Calculated density and volume per atom across crystals of three elements

The values of density and volume per atom in the table come from PBE calculations in the unnamed plane-wave code on 11 crystals of three elements. Unlike the other columns, the mean atomic mass depends only on the formula.

```
crystal,structure,density (g/cm³),mean atomic mass (u),volume per atom (Å³)
InBiO,I4/mmm,8.80,113.27,21.4
WBO4,P4/mmm,8.29,43.11,8.6
Cd2TeO3,P6/mmm,7.27,66.74,15.2
In2CuO4,I4/mmm,7.08,51.03,12.0
Zn3SnO,Pm-3m,6.62,66.17,16.6
ZnSnO2,P4/mmm,6.30,54.02,14.2
MgNb2O4,spinel,5.51,39.16,11.8
CaGe2N3,Cmc2_1,4.51,37.89,14.0
LiSnF3,R3m,4.14,36.53,14.6
NbAl2C2,P6/mmm,3.13,34.18,18.1
Sc3AlP,Pm-3m,2.79,38.56,22.9
```

Of all entries, InBiO has the highest density, at 8.80 g/cm³, and Sc3AlP has the lowest, at 2.79 g/cm³. A higher density tends to go with a higher mean atomic mass in this set. One exception involves WBO4 and Zn3SnO. The density of WBO4 is higher (8.29 g/cm³ against 6.62 g/cm³), but its mean atomic mass is lower (43.11 u against 66.17 u). Zn3SnO is the less dense of the two although its atoms are heavier. The reason is that they take up more room, with a volume per atom of 16.6 Å³ against 8.6 Å³ for WBO4. Splitting the table, we find a mean density of 7.12 g/cm³ for the 7 crystals that contain oxygen and of 3.64 g/cm³ for all others.